**Calculated volume per atom and density for crystals of three elements**

This table reports the volume per atom and density of 10 crystals of three elements, calculated with PBE using the unnamed code. No calculation is involved in the mean atomic mass, which follows from the composition given by the formula.

```
crystal	structure	volume per atom (Å³)	mean atomic mass (u)	density (g/cm³)
CsGaB	P4/mmm	42.0	71.15	2.8
Ga2SeS2	P6/mmm	26.4	56.51	3.6
CsPbCl3	R32	37.8	89.29	3.9
Ti2TeS	P6_3/mmc	18.4	63.85	5.8
SnPb2Se3	P-3m1	29.3	128.34	7.3
YSc2Pt2	P-3m1	24.8	113.80	7.6
WMo2Ge6	Fmmm	15.4	90.17	9.7
AlOs2As2	I4/mmm	17.1	111.46	10.8
Al4W5Mo7	P1	15.7	106.17	11.2
Ta3AlN4	Pmmm	10.3	78.23	12.6
```

The smallest volume per atom is found for Ta3AlN4 (10.3 Å³), the largest volume per atom for CsGaB (42.0 Å³). In most cases, a larger volume per atom goes together with a lower density. This does not hold for CsPbCl3 compared with Ga2SeS2. With a larger volume per atom, 37.8 Å³ versus 26.4 Å³, CsPbCl3 nonetheless has a higher density, 3.9 g/cm³ versus 3.6 g/cm³. Because density equals the mean atomic mass divided by the volume per atom, CsPbCl3 can be denser than Ga2SeS2 while having the larger volume per atom. Its atoms weigh 89.29 u on average against 56.51 u, and this accounts for the difference. The 3 crystals that contain aluminium have a mean volume per atom of 14.4 Å³, compared with 27.7 Å³ for the rest.